Using rev-vdW-DF2 in VASP, we computed the mean nearest-neighbour distance and minimum direct gap of 10 crystals of space group P-6m2. The table summarizes these results.

| crystal | mean nearest-neighbour distance (Å) | minimum direct gap (eV) |
|---|---|---|
| GaInSe2 | 2.5663 | 0.35 |
| GaB3P2N2 | 1.7807 | 0.70 |
| InS | 2.5433 | 0.61 |
| AlB3N4 | 1.5647 | 2.39 |
| In2AsBr | 2.7942 | 0.25 |
| WSeS | 2.4821 | 0.94 |
| CrWS4 | 2.3553 | 0.51 |
| Ga2AsBr | 2.6073 | 0.24 |
| Li4NCl | 2.1097 | 1.01 |
| GaTe | 2.5723 | 0.33 |

We observe an inverse trend between the mean nearest-neighbour distance and the minimum direct gap. Exceptions may occur. The trend does not hold for InS and CrWS4. InS has a mean nearest-neighbour distance of 2.5433 Å, which is larger than the 2.3553 Å of CrWS4. Its minimum direct gap of 0.61 eV is still larger than the 0.51 eV of CrWS4. The mean nearest-neighbour distance spans from 1.5647 Å for AlB3N4 to 2.7942 Å for In2AsBr.